## Point defects in crystals that contain germanium compared by distance to the site's neighbours and change in volume per atom

This memo covers 14 point defects in crystals that contain germanium. Their distance to the site's neighbours and change in volume per atom come from PET-OMat-S calculations run in UPET and are given in the table that follows.

| crystal | crystal structure | defect | mean distance to neighbours (Å) | change in volume (%) |
|---|---|---|---|---|
| GeSnSb2 | I-42d | 12.5% Bi | 3.176 | 0.7 |
| GeSn3Te4 | Cm | 12.5% As, +1.2% biaxial strain in the (10-10) plane | 3.012 | -3.0 |
| Ti3TaSi3Ge | Pmm2 | V-doped, cell of 32 atoms | 2.793 | -0.6 |
| Co4SiGe3 | R3 | 12.5% Zn, +1% biaxial strain in the (0001) plane | 2.671 | 2.3 |
| SiGe | C2/m | 16.7% Sb | 2.625 | 4.7 |
| Si7Ge3 | R3m | Sn-doped, cell of 30 atoms | 2.571 | 1.6 |
| Ti4Co7Ge6 | Im-3m | Pt-doped, cell of 34 atoms | 2.497 | 2.1 |
| SiGe5 | C222_1 | Mn-doped, cell of 24 atoms | 2.426 | 0.4 |
| Si7Ge4C | Cm | 8.33% Ga | 2.387 | 0.1 |
| RuGeS | Pmn2_1 | 25% Mn | 2.385 | -1.4 |
| YCo2Ge2 | I4/mmm | Ni-doped, cell of 25 atoms | 2.362 | 0.2 |
| HfTi2GeO8 | P2/m | N-doped, cell of 24 atoms | 2.012 | 0.6 |
| SiGe2C | P3m1 | Al-doped, cell of 36 atoms | 1.961 | -0.2 |
| Ge2N2O | Cmc2_1 | 16.7% H | 1.749 | 1.4 |

The largest change in volume per atom in the table belongs to SiGe with 16.7% Sb, and the smallest change in volume per atom belongs to GeSn3Te4 with 12.5% As. The distance to the site's neighbours and the change in volume per atom of these crystals do not follow each other in any clear way.